Listing of minimum direct gaps for crystals that contain oxygen

The table lists minimum direct gaps for 6 crystals that contain oxygen, calculated with WC in GPAW. Structure relaxation precedes these calculations and uses PBEsol. Unlike the other values, the mean atomic mass follows directly from the formula.

| crystal | structure | minimum direct gap (eV) | mean atomic mass (u) |
|---|---|---|---|
| LiGeBO4 | I-4 | 5.0 | 22.05 |
| Li4ZrO4 | Cmcm | 4.6 | 20.33 |
| Bi2SeO2 | I4/mmm | 1.4 | 105.79 |
| NaLiTa2O6 | R3 | 3.3 | 48.78 |
| InCuO2 | R-3m | 0.7 | 52.59 |
| LiTa2AgO6 | R3 | 2.2 | 57.27 |

At the top in minimum direct gap stands LiGeBO4 with 5.0 eV, at the bottom InCuO2 with 0.7 eV. As a rule, where the minimum direct gap is larger, the mean atomic mass is lower. Exceptions exist, among them LiGeBO4 and Li4ZrO4. The minimum direct gap of LiGeBO4 is larger (5.0 eV versus 4.6 eV), while its mean atomic mass is higher (22.05 u versus 20.33 u).